# Computed formation energy and volume per atom for a set of crystals that contain silicon

The data set covers 9 crystals that contain silicon. For each of them the formation energy and volume per atom were calculated in VASP 6.6.1 with MS-PBEl, and the results are listed in the table.

```
crystal,structure,formation energy (eV/atom),volume per atom (Å³)
Ti2VSi2,P4/mbm,-0.68,14.6
Pt3Si2,P-3m1,-0.51,15.7
Mg7CdSi4,P-43m,-0.10,21.5
Ir3Si2,P-3m1,-0.58,14.0
TiSiO4,I-4m2,-2.74,10.3
Ru3Si2,P-3m1,-0.28,13.8
TaNi2Si2,I4/mmm,-0.46,12.7
TiTaSi2C4,P3m1,-0.06,12.1
HfNi2Si2,I4/mmm,-0.72,13.3
```

The formation energies do not follow the volumes per atom in any clear way across this set. Among the crystals listed, the largest volume per atom belongs to Mg7CdSi4 (21.5 Å³) and the smallest volume per atom to TiSiO4 (10.3 Å³). The 3 crystals that contain titanium have a mean volume per atom of 12.3 Å³, compared with 15.2 Å³ for the rest.